Crystals that contain cobalt: net spin moments per atom

The table lists net spin moments per atom for 12 crystals that contain cobalt, calculated with AM05 in VASP. The geometries of the crystals come from an earlier relaxation with PBEsol. The mean atomic mass in the table comes from the formula of each crystal rather than from the calculations.

<table>
<tr><th>crystal</th><th>structure</th><th>net moment per atom (μB)</th><th>mean atomic mass (u)</th></tr>
<tr><td>MnFe2Co</td><td>P4/mmm</td><td>1.9</td><td>56</td></tr>
<tr><td>TaCoIr</td><td>Imma</td><td>0.2</td><td>144</td></tr>
<tr><td>MnFe3Co2</td><td>P-3m1</td><td>2.1</td><td>57</td></tr>
<tr><td>Co3SiGe</td><td>Cmcm</td><td>0.2</td><td>56</td></tr>
<tr><td>CoIrW</td><td>Imma</td><td>0.3</td><td>145</td></tr>
<tr><td>Co3O4</td><td>Fd-3m</td><td>0.4</td><td>34</td></tr>
<tr><td>CoNiPd2</td><td>P3m1</td><td>0.8</td><td>83</td></tr>
<tr><td>CoNi2Pd2</td><td>R3m</td><td>0.8</td><td>78</td></tr>
<tr><td>TiCo</td><td>CsCl type</td><td>0.2</td><td>53</td></tr>
<tr><td>Fe2Co3Ni2Pt</td><td>Pmmm</td><td>1.5</td><td>75</td></tr>
<tr><td>La2HfCoO6</td><td>P4/mmm</td><td>0.0</td><td>61</td></tr>
<tr><td>Nb2Co2CuAg</td><td>Pmma</td><td>0.2</td><td>79</td></tr>
</table>

In this table, net spin moment per atom and mean atomic mass show no clear relation to each other. Averaged over the 3 crystals that contain iron, the net spin moment per atom is 1.8 μB, while the remaining crystals average 0.3 μB.